The table below lists 6 point defects in crystals that contain gallium with their distance to the site's neighbours and change in volume per atom. All values were calculated with rev-vdW-DF2 in VASP.

| crystal | crystal structure | defect | mean distance to neighbours (Å) | change in volume (%) |
|---|---|---|---|---|
| GaTlTeSe | R3m | Bi-doped, cell of 28 atoms | 2.735 | 0.29 |
| Ga4Se3S | P3m1 | 12.5% Hg | 2.696 | 0.19 |
| Ga4TeSe2S | P3m1 | As-doped, cell of 32 atoms | 2.455 | -0.40 |
| GaInTe2 | P3m1 | 5.56% Br | 2.883 | -0.55 |
| Ga2TeSe | P6_3mc | 12.5% Sb, +0.8% biaxial strain in the (0001) plane | 2.637 | -0.77 |
| Ga4TeSe3 | P6_3mc | 12.5% Ge | 2.697 | -1.58 |

Knowing the change in volume per atom of one of these crystals tells you little about its distance to the site's neighbours. The largest change in volume per atom in the table belongs to Bi-doped GaTlTeSe (0.29 %). The smallest change in volume per atom belongs to Ga4TeSe3 with 12.5% Ge (-1.58 %).